For 14 crystals that contain scandium, the effective electron mass and band gap given here were calculated with mBJ, using VASP 6.6.1. The crystal structures had been relaxed with r2SCAN before these calculations were performed.

```
crystal              electron mass (mₑ)  band gap (eV)
Sc2ZnSe4 (spinel)                  0.33            1.1
Y2Sc3In3N8 (Pm)                    0.44            1.7
LaSc2SbO6 (R32)                    0.52            1.6
Sc4AlInN6 (C2/m)                   0.53            1.9
MgSc4ZnS8 (F-43m)                  0.53            2.1
Sc2GaInO6 (R3)                     0.54            5.2
LuScAlInO6 (R3)                    0.54            5.4
Sc3Al2InN6 (Cm)                    0.56            2.1
Sc4AlGaIn2N8 (Fmm2)                0.84            2.3
ScNbO4 (Cmmm)                      0.96            2.9
Sc2Ti2O7 (Fd-3m)                   1.24            3.5
YScB4N6 (Cm)                       1.26            3.0
ScAlO3 (Imma)                      2.10            4.7
CaLaScO4 (I4mm)                    2.80            3.6
```

Crystals with a larger effective electron mass tend, on the whole, to have a larger band gap as well. One departure from this pattern concerns YScB4N6 and LuScAlInO6. The effective electron mass of YScB4N6 is larger (1.26 mₑ against 0.54 mₑ), while its band gap is smaller (3.0 eV against 5.4 eV).